Calculated distance to the site's neighbours and change in volume per atom of point defects in crystals that contain strontium

For 11 point defects in crystals that contain strontium, the table gives the distance to the site's neighbours and change in volume per atom as obtained from r2SCAN calculations carried out with GPAW.

```
crystal,crystal structure,defect,mean distance to neighbours (Å),change in volume (%)
SrCd,CsCl type,12.5% Zr,3.09,-5.70
SrCuSb,P6_3/mmc,25% Lu,3.08,-5.45
SrB6,Pm-3m,"Ca-doped, cell of 56 atoms",3.07,-0.47
SrPd2Ge2,I4/mmm,25% As,2.59,-0.14
SrLiSb,Pnma,"Te-doped, cell of 24 atoms",3.34,-0.10
SrSnP,P4/nmm,25% Sb,2.45,0.10
SrWO4,I4_1/a,"Ta-doped, cell of 24 atoms",1.86,0.10
SrSi2,P4_332,"Al-doped, cell of 24 atoms",2.46,0.91
SrPd2As2,I4/mmm,25% Ag,2.65,2.33
SrO,rock salt,"Br-doped, cell of 32 atoms",2.86,4.27
SrCl2,fluorite,25% Se,3.15,4.70
```

Of the crystals listed, Te-doped SrLiSb has the largest distance to the site's neighbours, 3.34 Å, and Ta-doped SrWO4 the smallest, 1.86 Å. For these crystals, the change in volume per atom and the distance to the site's neighbours appear to be unrelated.